Calculations with PBE in the unnamed code were made for 7 crystals of space group P-62m that contain boron, and the lattice parameter c and density of states at the Fermi level obtained from them are listed below.

| crystal | c (Å) | DOS at the Fermi level (states/eV per atom) |
|---|---|---|
| Ta6Si2B | 3.363 | 0.978 |
| Ni6Si2B | 2.857 | 0.457 |
| Ti6Si2B | 3.316 | 0.607 |
| Ni6Sn2B | 3.084 | 0.512 |
| Mg6Si2B | 3.710 | 0.206 |
| Ga2Ni6B | 2.769 | 0.674 |
| Ni6Pb2B | 3.197 | 0.545 |

The highest density of states at the Fermi level in the table was that of Ta6Si2B, 0.978 states/eV per atom, and the lowest was that of Mg6Si2B, 0.206 states/eV per atom. Across these crystals, the density of states at the Fermi level did not follow the lattice parameter c in any recognisable way.